**Ionisation energy, electron affinity and band gap for a set of films that contain arsenic**

Here 15 films that contain arsenic are compared by their ionisation energy, electron affinity and band gap, each value calculated with HSE06+D3(BJ) as implemented in VASP. These values were computed on structures relaxed beforehand with r2SCAN.

| crystal | crystal structure | film | ionisation energy (eV) | electron affinity (eV) | band gap (eV) |
|---|---|---|---|---|---|
| CdGeAs2(110) | I-42d | 8.4 Å | 5.38 | 4.147 | 1.24 |
| GaIn2Sb2As(010) | Imm2 | 6.6 Å | 4.97 | 4.391 | 0.58 |
| In3AsPN(010) | Cm | 8.1 Å | 5.61 | 4.045 | 1.57 |
| Ga4Sb3As(010) | Cm | 4.3 Å | 5.33 | 3.637 | 1.69 |
| Ga2InSbAs2(11-20) | P3m1 | 4.3 Å | 5.52 | 3.452 | 2.07 |
| BeSnAs2(110) | I-42d | 15.8 Å | 5.28 | 4.317 | 0.96 |
| Al2InSb2As(010) | Cm | 8.7 Å | 5.30 | 3.737 | 1.56 |
| InAs(10-10) | wurtzite | 3.7 Å | 5.47 | 3.378 | 2.09 |
| GaIn2SbAs2(010) | Imm2 | 12.9 Å | 4.92 | 3.768 | 1.15 |
| Ga3Sb2As(010) | Imm2 | 19.0 Å | 4.92 | 3.940 | 0.98 |
| BaAgAs(11-20) | P6_3/mmc | 9.1 Å | 3.64 | 2.663 | 0.97 |
| In3Sb2As(100) | I-4m2 | 4.5 Å | 5.19 | 3.659 | 1.53 |
| AlIn2SbAs2(100) | Imm2 | 6.5 Å | 5.27 | 4.374 | 0.90 |
| CdSnAs2(110) | I-42d | 6.5 Å | 5.37 | 4.492 | 0.88 |
| Ga3In2As4P(11-20) | R3m | 4.1 Å | 5.68 | 3.351 | 2.33 |

Electron affinity and band gap tend to move in opposite directions here, a larger electron affinity mostly coming with a smaller band gap. Compare In3AsPN(010) with BaAgAs(11-20). With 4.045 eV against 2.663 eV, In3AsPN(010) has the larger electron affinity, and still its band gap is larger: 1.57 eV against 0.97 eV. Of all entries, CdSnAs2(110) shows the largest electron affinity (4.492 eV), while BaAgAs(11-20) shows the smallest (2.663 eV).